The table lists the densities of states near the Fermi level of 15 crystals that contain arsenic, calculated with WC in SIESTA 5.4.2. PBEsol provides the relaxed crystal structures that these calculations start from. The calculations do not produce the mean atomic mass. It follows from the formula.

```
crystal	structure	mean atomic mass (u)	DOS within 0.2 eV of the Fermi level (states/eV per atom)
CaCoNiAs2	I-4m2	61.5	0.79
SrCaNi4As4	C2/m	66.2	0.52
Mo2AsP	Pmn2_1	74.4	0.54
Mn2As	P4/nmm	61.6	0.52
LaNiAsO	P4/nmm	72.1	0.41
KPbAs	P6_3/mmc	107.1	0.56
VMnAsP	P3m1	52.9	0.67
LaFeAsO	P4/nmm	71.4	0.49
VMnBiAs	P3m1	97.4	0.58
VAs2	P6_222	66.9	0.75
Ag2AuAsCl6	Fm-3m	70.0	0.12
BaCo2As2	I4/mmm	81.0	0.87
LuWAs3	R-3c	116.7	0.62
LaCo2As2	I4/mmm	81.3	0.55
LaCrAsO	P4/nmm	70.5	0.33
```

Across the table, the density of states near the Fermi level and the mean atomic mass vary without any evident connection. A similar density of states near the Fermi level, 0.56 states/eV per atom for KPbAs and 0.55 states/eV per atom for LaCo2As2, does not bring a similar mean atomic mass. The values are 107.1 u and 81.3 u.

These calculations leave open whether every crystal here can be made. Some of them exist only on paper.